The table lists the maximum atomic spin moment and formation energy of 10 crystals that contain sulfur, calculated with PBE in CP2K. Unlike the other columns, the mean atomic mass is fixed by the formula and was not calculated.

```
crystal,max. spin moment of an atom (μB),formation energy (eV/atom),mean atomic mass (u)
CrAgSeS (R3m),3.327,-0.42,68
Ta3VS10 (P4mm),1.218,-0.52,65
CrCu2SnS4 (I-42m),2.744,-0.39,53
HfTi2VS8 (P2),1.219,-1.12,48
MnZn4S5 (P3m1),4.735,-0.82,48
MnCrS2 (Imm2),4.214,-0.62,43
KCrS2 (C2/c),1.922,-0.95,39
VS2 (I-42d),1.373,-0.64,38
Ca4MnS5 (P-6m2),4.860,-1.76,38
Ca4VPS8 (C2/m),0.848,-1.22,36
```

Within this set, the maximum atomic spin moment and the mean atomic mass vary largely independently of each other.